Change in volume per atom and distance to the site's neighbours of point defects in crystals that contain sulfur

Calculated data: change in volume per atom and distance to the site's neighbours of 11 point defects in crystals that contain sulfur. Method: PBEsol. Program: VASP.

```
crystal   crystal structure                                                              defect  change in volume (%)  mean distance to neighbours (Å)
CuCSN                   R3m                                                            12.5% Co                  −1.0                            1.846
PtS                P4_2/mmc  P-doped, +1.5% biaxial strain in the (001) plane, cell of 32 atoms                   0.4                            2.299
Zn3Al2S6                 R3                                          As-doped, cell of 33 atoms                   1.6                            2.338
MgZn3S4                P3m1                                                            6.25% As                   0.9                            2.405
Pb2SO5                 C2/m                                                              25% In                  −1.8                            2.445
TaAgS3                 Cmcm                                           P-doped, cell of 30 atoms                  −0.4                            2.458
KCSN                   Pbcm                                                            12.5% Ca                  −3.6                            2.482
LuS               rock salt                                          Zr-doped, cell of 32 atoms                  −0.5                            2.649
Pb2SeS               P4/mmm                                                              25% As                  −0.5                            2.988
PbS2                   Ibam                       25% In, +1% biaxial strain in the (100) plane                  −1.6                            3.006
SnPbTeS                 R3m                                          Bi-doped, cell of 28 atoms                   0.4                            3.009
```

There is no clear link between change in volume per atom and distance to the site's neighbours here. Split the table by whether the crystals contain lead. The 4 that do have a mean distance to the site's neighbours of 2.862 Å. The others average 2.354 Å. The distance to the site's neighbours of Bi-doped SnPbTeS is 3.009 Å, the largest here. The distance to the site's neighbours of CuCSN with 12.5% Co is 1.846 Å, the smallest here.